Calculated elastic constant C44, elastic constant C12 and density for crystals of space group P4/mmm

This table gives 11 crystals of space group P4/mmm with their elastic constant C44, elastic constant C12 and density, calculated in CP2K with PBEsol.

```
crystal    C44 (GPa)  C12 (GPa)  density (g/cm³)
TaPt             173        105             19.6
NiIr             212        199             17.0
TiAlPt2          120        139             13.2
TaNbRu2           82        150             12.6
LiBi              10         22              7.5
NiIrSi4           76        106              7.1
Ba2ZrSnO6         92         90              6.5
ScAlSb2           11         71              5.3
FeNiSi4           90        106              4.9
GeSnS2            23         66              4.8
ScAlP2            37         69              3.2
```

Elastic constant C12 is highest for NiIr (199 GPa) and lowest for LiBi (22 GPa). Crystals with a higher elastic constant C44 mostly have a higher elastic constant C12, with some exceptions.

One exception: the elastic constant C44 of TaPt is higher than that of TaNbRu2, 173 GPa against 82 GPa, yet its elastic constant C12, 105 GPa, is lower than 150 GPa. The 3 crystals that contain nickel have a mean elastic constant C12 of 137 GPa, the rest 89 GPa.